Minimum direct gaps of crystals that contain oxygen

For 9 crystals that contain oxygen we computed the minimum direct gaps with PBE in ABINIT 10.8.3, and the results are collected in the table. The crystal structures were relaxed beforehand with PBEsol, a different method from the one used for these values. Unlike the other columns, the mean atomic mass needs no calculation. It follows from the formula.

```
crystal                    mean atomic mass (u)  minimum direct gap (eV)
LiCuO2 (C2/m)                             25.62                    0.745
TiO2 (I4_1/amd)                           26.62                    2.461
Li2TaNbO6 (Amm2)                          38.37                    3.489
SrZrO3 (Pnma)                             45.37                    3.845
SrZrO3 (cubic perovskite)                 45.37                    3.653
CsAlO2 (Fd-3m)                            47.97                    4.562
SnO2 (P4_2/mnm)                           50.24                    0.975
Ti2SnPbO6 (Fm-3m)                         51.76                    1.323
W3MoO12 (I4mm)                            52.47                    0.451
```

Among these crystals, W3MoO12 has the smallest minimum direct gap, 0.451 eV, while CsAlO2 has the largest minimum direct gap, 4.562 eV. In this table the minimum direct gap and the mean atomic mass show no clear relation to each other.